## Point defects in crystals that contain copper: density of states near the Fermi level and maximum shift of a host atom

Below are 12 point defects in crystals that contain copper with their density of states near the Fermi level and maximum shift of a host atom, all calculated with r2SCAN using VASP.

<table>
<tr><th>crystal</th><th>crystal structure</th><th>defect</th><th>DOS within 0.4 eV of the Fermi level (states/eV per atom)</th><th>max. shift of a host atom (Å)</th></tr>
<tr><td>NaCu4S4</td><td>P-3m1</td><td>Na vacancy, cell of 35 atoms</td><td>0.30</td><td>0.086</td></tr>
<tr><td>Al7Cu</td><td>C2/m</td><td>Cu vacancy, cell of 31 atoms</td><td>0.35</td><td>0.037</td></tr>
<tr><td>CuAsS</td><td>Pnma</td><td>Cu-on-As antisite, cell of 24 atoms</td><td>0.27</td><td>0.204</td></tr>
<tr><td>Cu3Ag</td><td>Cu3Au type</td><td>Cu vacancy, cell of 31 atoms</td><td>0.29</td><td>0.124</td></tr>
<tr><td>Cu</td><td>fcc</td><td>Cu interstitial, cell of 28 atoms</td><td>0.29</td><td>0.337</td></tr>
<tr><td>Al2Cu</td><td>I4/mcm</td><td>N interstitial, cell of 25 atoms</td><td>0.29</td><td>0.127</td></tr>
<tr><td>AlCu3</td><td>Pmmm</td><td>Cu vacancy (next to 4 Al and 8 Cu), cell of 31 atoms</td><td>0.28</td><td>0.066</td></tr>
<tr><td>Ba2LaTaCu2O8</td><td>P4/mmm</td><td>Cu vacancy, cell of 27 atoms</td><td>0.24</td><td>0.174</td></tr>
<tr><td>MgCu2</td><td>cubic Laves</td><td>Cu vacancy, cell of 23 atoms</td><td>0.35</td><td>0.041</td></tr>
<tr><td>Ga2Cu</td><td>P4/mmm</td><td>Ga vacancy, cell of 23 atoms</td><td>0.29</td><td>0.121</td></tr>
<tr><td>NiCu2</td><td>Immm</td><td>Cu vacancy, cell of 26 atoms</td><td>0.85</td><td>0.063</td></tr>
<tr><td>CuPt</td><td>R-3m</td><td>Pt vacancy, cell of 31 atoms</td><td>0.50</td><td>0.060</td></tr>
</table>

At 0.85 states/eV per atom, the density of states near the Fermi level of the Cu vacancy in NiCu2 is the highest. At 0.24 states/eV per atom, that of the Cu vacancy in Ba2LaTaCu2O8 is the lowest. Crystals with a larger maximum shift of a host atom mostly have a lower density of states near the Fermi level. Compare the Cu vacancy in Cu3Ag and the Cu vacancy in AlCu3: the Cu vacancy in Cu3Ag has the larger maximum shift of a host atom (0.124 Å, 0.066 Å), but the higher density of states near the Fermi level (0.29 states/eV per atom, 0.28 states/eV per atom). Compare the Cu vacancy in NiCu2 with the Cu vacancy in Al7Cu as well. The maximum shift of a host atom of the Cu vacancy in NiCu2 is larger (0.063 Å versus 0.037 Å), while its density of states near the Fermi level is higher (0.85 states/eV per atom versus 0.35 states/eV per atom), which is another exception.